This entry records mean nearest-neighbour distance, lattice parameter c, formation energy and maximum zone-centre phonon frequency without LO shift for 9 crystals of space group P4/mbm. None of the values are measured: each comes from a PBEsol calculation in VASP.

```
crystal   mean nearest-neighbour distance (Å)   c (Å)  formation energy (eV/atom)  max. phonon at Γ, no LO shift (cm⁻¹)
Cs2BrF                                 3.0481  4.0104                     -2.2279                                 205.3
Cs2ClF                                 3.0144  3.9138                     -2.2839                                 215.1
Ta3Ga2                                 2.5473  3.4743                     -0.3208                                 312.0
Mo3P2                                  2.4715  3.1408                     -0.3635                                 419.2
Ti2TaSi2                               2.4919  3.3643                     -0.8195                                 478.6
Al2Mo3                                 2.5241  3.3181                      0.0451                                 492.5
SrHfO3                                 2.1733  4.1295                     -3.4981                                 795.9
NaNbO3                                 2.0822  3.9532                     -2.5996                                 871.0
LaB2C2                                 1.7874  3.9122                     -0.4783                                1301.6
```

There is a general tendency in the table for a higher maximum zone-centre phonon frequency without LO shift to go with a smaller mean nearest-neighbour distance, although it does not hold for every pair. Compare Al2Mo3 and Mo3P2. Although Al2Mo3 has the higher maximum zone-centre phonon frequency without LO shift (492.5 cm⁻¹, with 419.2 cm⁻¹ for Mo3P2), its mean nearest-neighbour distance is larger, at 2.5241 Å against 2.4715 Å. For maximum zone-centre phonon frequency without LO shift, the extremes are LaB2C2 at 1301.6 cm⁻¹ and Cs2BrF at 205.3 cm⁻¹, the former being the highest and the latter the lowest in the set.